# Crystals of space group P6_3/mmc: elastic constant C33, minimum optical phonon frequency and elastic constant C44

This table covers 15 crystals of space group P6_3/mmc. Its columns give the elastic constant C33, minimum optical phonon frequency and elastic constant C44. The numbers come from PET-OMAD-S calculations run in UPET.

| crystal | C33 (GPa) | min. optical phonon at Γ (cm⁻¹) | C44 (GPa) |
|---|---|---|---|
| BaLiBi | 36.8 | 55 | 23.1 |
| CaLiSn | 101.4 | 56 | 13.1 |
| Hf4AlC3 | 266.5 | 33 | 114.6 |
| LiNbS2 | 124.1 | 58 | 47.0 |
| SrHCl | 87.0 | 85 | 29.3 |
| Li2CuP | 91.0 | −92 | 30.5 |
| MgGa2P2 | 130.9 | 54 | 33.5 |
| KNbS2 | 160.2 | 52 | 44.0 |
| BaAuSb | 55.1 | 44 | 23.4 |
| Li3P | 109.7 | 125 | 23.7 |
| Rb3As | 26.3 | 33 | 4.2 |
| KSnP | 27.5 | −47 | 9.8 |
| SrGa2P2 | 121.8 | 50 | 44.8 |
| CaGa2P2 | 117.0 | 59 | 44.0 |
| Pd2Si | 200.8 | −125 | 60.2 |

A pattern appears when we sort by elastic constant C33. As the elastic constant C33 becomes higher, the elastic constant C44 mostly becomes higher. Some crystals may break the pattern. Be careful with this trend. For CaLiSn, the elastic constant C33 is 101.4 GPa and the elastic constant C44 is 13.1 GPa. For SrHCl, the elastic constant C33 is 87.0 GPa and the elastic constant C44 is 29.3 GPa. Here the higher elastic constant C33 comes with an elastic constant C44 that is lower. Follow the elastic constant C33 along MgGa2P2 130.9 GPa, CaGa2P2 117.0 GPa, SrGa2P2 121.8 GPa. It does not move steadily in one direction as the element moves down its group. Which crystal has the highest elastic constant C33? The answer is Hf4AlC3, with 266.5 GPa. The lowest elastic constant C33 is found for Rb3As, with 26.3 GPa. Check the table for negative phonon frequencies first. A negative number marks an imaginary frequency. If the table has one, the structure is not stable as it stands.